# Summary of volume per atom, density and minimum optical phonon frequency for crystals of space group R-3c that contain oxygen

This table holds calculated volume per atom, density and minimum optical phonon frequency for 9 crystals of space group R-3c that contain oxygen, obtained with MACE-MPA-0 in MACE 0.3.16. The mean atomic mass followed directly from the chemical formula.

```
crystal  volume per atom (Å³)  density (g/cm³)  mean atomic mass (u)  min. optical phonon at Γ (cm⁻¹)
LaAuO3                   14.1            9.046                    77                             -175
TiBiO3                   12.5            8.081                    61                             -144
LaGaO3                   12.1            7.026                    51                               24
LaAlO3                   11.2            6.356                    43                               43
YFeO3                    11.8            5.414                    39                             -111
AlGaO3                    9.5            5.069                    29                             -166
LiNbO3                   11.2            4.398                    30                             -218
ScAlO3                    9.6            4.128                    24                             -225
MgCO3                     9.7            2.898                    17                              190
```

We saw no clear link between the volume per atom and the minimum optical phonon frequency of these crystals. At the top of the range in minimum optical phonon frequency stood MgCO3 with 190 cm⁻¹, and at the bottom ScAlO3 with -225 cm⁻¹.

Negative entries in the table of phonon frequencies denoted imaginary frequencies. Where they appeared, the structure was not stable in the form computed.